Crystals of space group P-43m: band gap, volume per atom and density

The values below are calculated, not measured. They give the band gap, volume per atom and density of 11 crystals of space group P-43m, from WC runs in SIESTA. The calculations do not give the mean atomic mass. We obtain it from the formula.

```
crystal   band gap (eV)  mean atomic mass (u)  volume per atom (Å³)  density (g/cm³)
Mg3As2P4          0.000                  38.5                  22.7            2.822
Al3InP4           1.633                  40.0                  21.9            3.030
ScAl3N4           3.162                  22.7                  11.5            3.295
Al4As3P           1.276                  45.5                  22.6            3.337
SiC7              2.635                  14.0                   7.0            3.349
Sc3AlN4           2.505                  27.2                  13.3            3.400
Al3InAs4          1.314                  61.9                  24.5            4.197
Al3InSb4          0.860                  85.4                  30.9            4.588
Zn3CdSe4          1.065                  78.1                  24.4            5.310
CrReO4            0.000                  50.4                  13.6            6.144
TaCu3Se4          1.592                  85.9                  22.3            6.394
```

In the series Al3InP4 1.633 eV, Al3InAs4 1.314 eV, Al3InSb4 0.860 eV, one element moves down its group. The band gap falls at each step. The table shows a trend. When the volume per atom is larger, the band gap is mostly smaller. Compare Al3InAs4 and CrReO4: volume per atom 24.5 Å³ and 13.6 Å³, band gap 1.314 eV and 0.000 eV. Here the crystal with the larger volume per atom has the larger band gap, against the trend. Compare Mg3As2P4 with TaCu3Se4. Their volume per atom is close, 22.7 Å³ and 22.3 Å³. But the band gap is 0.000 eV for Mg3As2P4 and 1.592 eV for TaCu3Se4.